For 11 point defects in crystals that contain silicon, the outward shift of the neighbours, maximum shift of a host atom and defect formation energy were calculated with MACE-MPA-0, using MACE 0.3.16, and are summarised in the table.

\begin{tabular}{lrrrrr}
\hline
crystal & crystal structure & defect & mean outward shift of neighbours (Å) & max. shift of a host atom (Å) & defect formation energy (eV) \\
\hline
ZrSi3O8 & P3 & O vacancy (site 3 of 4), cell of 35 atoms & -0.38 & 0.6 & 5.569 \\
Mg4SiGeO8 & P3m1 & O vacancy (site 1 of 4), cell of 27 atoms & -0.24 & 0.2 & 4.482 \\
Ti3MoSi4 & Pm & Ti vacancy (site 1 of 3), cell of 31 atoms & -0.10 & 0.2 & 2.605 \\
Si5GeN8 & I-4 & Ge-on-Si antisite (site 2 of 2), cell of 28 atoms & 0.09 & 0.1 & 2.522 \\
Si7Sn & P-43m & Sn vacancy, cell of 63 atoms & -0.44 & 0.4 & 1.846 \\
TiSi4C5 & R3m & Ti-on-Si antisite (site 2 of 4), cell of 40 atoms & 0.09 & 0.1 & 1.358 \\
Si4Ge3Sn & P3m1 & Sn vacancy, cell of 31 atoms & -0.45 & 0.6 & 1.126 \\
Ba2SrSi6 & P-1 & Si vacancy (site 1 of 3), cell of 35 atoms & -0.05 & 0.2 & 0.651 \\
Si3GeC2 & C2 & Si vacancy (next to 3 C and 1 Ge), cell of 35 atoms & -0.41 & 1.8 & 0.579 \\
SiGe3 & P3m1 & Ge-on-Si antisite, cell of 36 atoms & 0.05 & 0.1 & -0.018 \\
Ni3Pd2Pt3Si4 & Pm & Pt-on-Ni antisite (4-fold site), cell of 24 atoms & 0.07 & 0.1 & -0.062 \\
\hline
\end{tabular}

A larger maximum shift of a host atom mostly goes with a smaller outward shift of the neighbours. An exception is seen for the O vacancy in ZrSi3O8 and the Sn vacancy in Si7Sn: the O vacancy in ZrSi3O8 has the larger maximum shift of a host atom of the two (0.6 Å against 0.4 Å), yet its outward shift of the neighbours is larger (-0.38 Å against -0.44 Å). Only neutral defects are considered. Atoms are taken to be exchanged with the pure elements.